Listed here are 11 films with (010) faces together with their density of states near the Fermi level and maximum atomic spin moment. The values were computed with PBEsol in the unnamed code.

```
crystal         crystal structure                    film  DOS within 0.2 eV of the Fermi level (states/eV per atom)  max. spin moment of an atom (μB)
Ba3IrO6(010)                 C2/m                  12.0 Å                                                      0.320                               1.2
HfVO4(010)                      –  13 Å, O at the surface                                                      0.508                               0.9
ZrVSe4(010)                    Pc                   6.3 Å                                                      0.520                               0.9
TiRuO4(010)                  Cmmm                   6.6 Å                                                      0.707                               0.4
CoCu5Pt(010)                   Cm                   6.5 Å                                                      0.752                               1.7
FeCoCu(010)                     –  8 Å, Cu at the surface                                                      0.816                               2.5
Fe6Co5Ni(010)                Cmmm                  17.8 Å                                                      0.877                               2.9
MnFeP2(010)                Pmn2_1                   5.2 Å                                                      0.910                               2.2
Fe2Ni(010)                   Immm                   8.4 Å                                                      0.993                               2.8
Fe3CoNiPd(010)                 Cm                   7.2 Å                                                      0.996                               2.9
Fe5CoNi2(010)                Cmm2                   3.8 Å                                                      1.166                               2.8
```

- The density of states near the Fermi level ranges from 0.320 states/eV per atom for Ba3IrO6(010) to 1.166 states/eV per atom for Fe5CoNi2(010).
- As a tendency, the crystals whose maximum atomic spin moment is larger also show a higher density of states near the Fermi level.
- One departure from this concerns Ba3IrO6(010) and TiRuO4(010). Although the maximum atomic spin moment of Ba3IrO6(010) is larger, at 1.2 μB against 0.4 μB, its density of states near the Fermi level is lower, at 0.320 states/eV per atom against 0.707 states/eV per atom.
- For the 6 entries that contain iron, the mean density of states near the Fermi level comes to 0.960 states/eV per atom. The rest of the table averages 0.561 states/eV per atom.